The surface energy and mean nearest-neighbour distance of 12 films with (110) faces that contain copper follow. They were calculated with UPET, using PET-OMat-S.

```
crystal	crystal structure	film	surface energy (J/m²)	mean nearest-neighbour distance (Å)
CuInS2(110)	I-42d	5.8 Å	0.4	2.3018
LuInCu2(110)	Heusler	6.8 Å	1.2	2.7744
Al2NiCu(110)	P4/mmm	8.2 Å	1.3	2.4874
NiCuIrRu(110)	Pmm2	6.5 Å	2.0	2.5480
TiCu2AgW(110)	I4mm	5.7 Å	1.8	2.6279
MgTiCu2(110)	P4/mmm	4.4 Å	1.3	2.5170
TaAlCu2(110)	P4/mmm	4.0 Å	1.6	2.5509
Al2CuAg(110)	P4mm	7.9 Å	1.0	2.6480
Cu(110)	fcc	9.0 Å	1.7	2.4946
GaCuS2(110)	I-42d	7.5 Å	0.4	2.2500
AlCu(110)	P4/mmm	6.0 Å	1.2	2.5603
Al2Cu(110)	antifluorite	12.3 Å	1.3	2.4948
```

Sorting by surface energy gives no clear order in the mean nearest-neighbour distance. The largest mean nearest-neighbour distance belongs to LuInCu2(110), at 2.7744 Å. The smallest mean nearest-neighbour distance belongs to GaCuS2(110), at 2.2500 Å.